# Calculated minimum direct gaps of crystals with the wurtzite structure

The table collects the calculated minimum direct gaps of 13 crystals with the wurtzite structure, obtained with PBEsol as implemented in PySCF 2.15.1. The crystal structures had previously been relaxed with PBE. The column of mean atomic masses is given by the formula of each crystal rather than by the calculations.

```
crystal  minimum direct gap (eV)  mean atomic mass (u)
SiGe                        0.32                    50
InP                         0.39                    73
CdTe                        0.52                   120
AlSb                        0.84                    74
CdS                         0.93                    72
ZnTe                        1.07                    96
GaP                         1.16                    50
GaN                         1.59                    42
AlAs                        1.62                    51
AlP                         2.27                    29
BP                          2.71                    21
SiC                         3.85                    20
BN                          8.15                    12
```

Values of the minimum direct gap range from 0.32 eV for SiGe to 8.15 eV for BN. Across the table, a larger minimum direct gap mostly coincides with a lower mean atomic mass.

An exception to this tendency is provided by ZnTe and SiGe: ZnTe has the larger minimum direct gap of the two (1.07 eV against 0.32 eV), yet its mean atomic mass (96 u) is higher than that of SiGe (50 u). The minimum direct gap diminishes monotonically as one element is moved down its group: BP 2.71 eV, AlP 2.27 eV, GaP 1.16 eV, InP 0.39 eV.